Computed mean nearest-neighbour distance and minimum direct gap for crystals that contain sulfur

We consider 18 crystals that contain sulfur. Their mean nearest-neighbour distance and minimum direct gap were calculated at the MS2 level with GPAW 26.7.0 and are listed in the table. The mean atomic mass needs no calculation, since it follows from the chemical formula alone.

```
crystal       structure  mean atomic mass (u)  mean nearest-neighbour distance (Å)  minimum direct gap (eV)
Pb3TeSeS           P3m1                   143                                 3.05                     0.47
Pb2SeS           Pmn2_1                   131                                 2.97                     0.33
CdPbS2            P-4m2                    96                                 2.63                     1.53
AuSbS2             P3m1                    96                                 2.45                     0.62
Cd2HgSeS2          P3m1                    95                                 2.57                     0.32
CdS         zinc blende                    72                                 2.54                     1.42
CdS            wurtzite                    72                                 2.54                     1.50
Rb2S       antifluorite                    68                                 3.36                     2.78
Zn4TeSeS2            Cm                    67                                 2.39                     1.28
TiPbSO2          P4/mmm                    64                                 2.23                     0.37
ZnS            wurtzite                    49                                 2.33                     2.57
ZnS              P6_3mc                    49                                 2.33                     2.53
ZnS         zinc blende                    49                                 2.34                     2.48
Mg4TeSeS2            Cm                    46                                 2.51                     2.59
CdSO4               I-4                    35                                 1.60                     4.49
CaTiSO2          P4/mmm                    30                                 2.20                     1.64
MgS           rock salt                    28                                 2.59                     4.68
BeSO4               I-4                    18                                 1.50                     7.89
```

In general, the minimum direct gap is smaller where the mean atomic mass is higher, with some exceptions. CdPbS2 runs against this trend. Its mean atomic mass is higher than that of TiPbSO2 (96 u against 64 u), yet its minimum direct gap is larger (1.53 eV against 0.37 eV). Taking only the 4 crystals that contain lead, the mean minimum direct gap comes to 0.68 eV. Over all other entries it is 2.63 eV. The values of the minimum direct gap span a range between Cd2HgSeS2, at 0.32 eV, and BeSO4, at 7.89 eV. Whether each of these crystals can actually be made is not shown by such calculations. Some of them are known only on paper.